The table below lists the density of states near the Fermi level and maximum atomic spin moment of 18 crystals of two elements, all of which were calculated with AM05 in VASP 6.6.1. All calculations were done on structures that had previously been relaxed with PBEsol.

\begin{tabular}{lrrr}
\hline
crystal & structure & DOS within 0.2 eV of the Fermi level (states/eV per atom) & max. spin moment of an atom (μB) \\
\hline
TiCu & CsCl type & 1.856 & 0.54 \\
CoNi & CsCl type & 1.843 & 1.66 \\
Ni3Ir & Pmm2 & 1.744 & 0.68 \\
Ni7Pd & Fm-3m & 1.656 & 0.71 \\
Mn3Al & Pm-3n & 1.431 & 0.22 \\
HfCo2 & cubic Laves & 1.347 & 0.32 \\
TiCo3 & Cu3Au type & 1.318 & 0.95 \\
FeCo & R-3m & 1.286 & 2.34 \\
Co7Cu & C2/m & 1.113 & 1.62 \\
MnFe3 & P4/mmm & 1.069 & 2.29 \\
CoCu & NiAs type & 1.011 & 1.53 \\
Co3Pt2 & P-3m1 & 0.988 & 1.83 \\
FeCo & Cmmm & 0.961 & 2.55 \\
FeCo & Pmm2 & 0.950 & 2.60 \\
Mn2P & P-62m & 0.899 & 2.55 \\
Fe3Sn & P6\_3/mmc & 0.681 & 2.21 \\
VO2 & rutile & 0.525 & 1.00 \\
Cr2Se3 & R-3 & 0.168 & 2.64 \\
\hline
\end{tabular}

The maximum atomic spin moment and the density of states near the Fermi level appear to be inversely linked, since a larger maximum atomic spin moment generally comes with a lower density of states near the Fermi level in this set. When FeCo (R-3m) and VO2 are compared, the tendency is reversed: FeCo (R-3m) has the larger maximum atomic spin moment, 2.34 μB against 1.00 μB, yet its density of states near the Fermi level is higher, 1.286 states/eV per atom against 0.525 states/eV per atom. The crystals CoNi and HfCo2 break the pattern as well, since CoNi combines the larger maximum atomic spin moment of the two (1.66 μB vs. 0.32 μB) with a higher density of states near the Fermi level (1.843 states/eV per atom vs. 1.347 states/eV per atom). The two ends of the range of maximum atomic spin moment are Cr2Se3, with the largest maximum atomic spin moment of 2.64 μB, and Mn3Al, with the smallest maximum atomic spin moment of 0.22 μB. FeCo (Pmm2) and Cr2Se3 have nearly the same maximum atomic spin moment (2.60 μB and 2.64 μB), but their density of states near the Fermi level differs clearly, being 0.950 states/eV per atom for FeCo (Pmm2) and 0.168 states/eV per atom for Cr2Se3. The mean maximum atomic spin moment of the other crystals is 1.25 μB, while the 5 that contain iron reach a mean of 2.40 μB.